The values of density, volume per atom and formation energy shown here for 8 crystals of space group P-42m were obtained from calculations with r2SCAN, run in the unnamed code. The mean atomic mass depends only on the formula of a crystal and is therefore not part of the calculated results.

| crystal | density (g/cm³) | volume per atom (Å³) | formation energy (eV/atom) | mean atomic mass (u) |
|---|---|---|---|---|
| GeSnPb6 | 7.73 | 38.5 | 0.18 | 179.3 |
| Na2CuAgI4 | 4.06 | 37.1 | -0.92 | 90.6 |
| Li6WGeS8 | 2.15 | 26.8 | -1.03 | 34.7 |
| InAgO | 6.56 | 20.1 | -0.30 | 79.6 |
| InAuO | 9.07 | 20.0 | -0.23 | 109.3 |
| InCuO | 6.29 | 17.1 | -0.46 | 64.8 |
| LiCuS | 3.98 | 14.3 | -0.84 | 34.2 |
| Al2InBN4 | 4.77 | 10.2 | -0.82 | 29.5 |

The volume per atom ranges from 10.2 Å³ for Al2InBN4 to 38.5 Å³ for GeSnPb6. As a rule, though not without exceptions, the volume per atom is larger for crystals whose mean atomic mass is higher. The comparison of InAuO with Li6WGeS8 runs against the tendency: the mean atomic mass of InAuO is higher (109.3 u against 34.7 u), whereas its volume per atom is smaller (20.0 Å³ against 26.8 Å³). Within the series InCuO 17.1 Å³, InAgO 20.1 Å³, InAuO 20.0 Å³, where one element is replaced by the next one down its group, the volume per atom follows no steady direction. These results do not tell us whether all of the crystals can be made. Some of them exist only on paper.